Crystals of space group Imm2: volume per atom, minimum optical phonon frequency and maximum zone-centre phonon frequency without LO shift

Calculations with MACE-MPA-0 in MACE 0.3.16 gave the volume per atom, minimum optical phonon frequency and maximum zone-centre phonon frequency without LO shift shown here for 19 crystals of space group Imm2.

```
crystal	volume per atom (Å³)	min. optical phonon at Γ (cm⁻¹)	max. phonon at Γ, no LO shift (cm⁻¹)
CoIrRu	13.20	134.5	186.06
ZrHfMoN3	12.03	71.2	657.41
AlGa2Sb2As	27.58	55.1	304.01
Al2GaAs2P	22.53	102.0	395.81
Al3SbAs2	25.20	79.0	324.90
YScAlN3	11.72	-262.3	587.01
TiNbP2	15.27	155.2	301.88
BaCaHf2O6	14.01	-58.3	763.63
YGa3InN5	11.45	-275.5	581.32
Ga3Sb2P	26.33	60.0	337.49
Co3PdRuSi10	13.99	60.6	374.44
BaSrSn2S6	25.40	-69.1	294.27
CaHfAl2O6	10.22	-154.4	755.41
Ge5Sn3C2	21.34	32.8	424.38
NaGaCuS3	19.12	-197.2	358.73
Zn3Te2Se	27.65	55.0	197.49
Sc4GaIn2N7	11.65	-108.9	598.13
Ga2InAs3	25.67	59.8	243.16
Zn2Hg2SnS5	24.86	27.9	295.86
```

Where the maximum zone-centre phonon frequency without LO shift is higher, the volume per atom is mostly smaller. An exception is Ga3Sb2P: its maximum zone-centre phonon frequency without LO shift is higher than that of CoIrRu (337.49 cm⁻¹ against 186.06 cm⁻¹), but its volume per atom is larger (26.33 Å³ against 13.20 Å³). Across the table, the maximum zone-centre phonon frequency without LO shift ranges from 186.06 cm⁻¹ for CoIrRu to 763.63 cm⁻¹ for BaCaHf2O6. Negative phonon frequencies in the table correspond to imaginary modes, and these indicate instability of the structure in this form.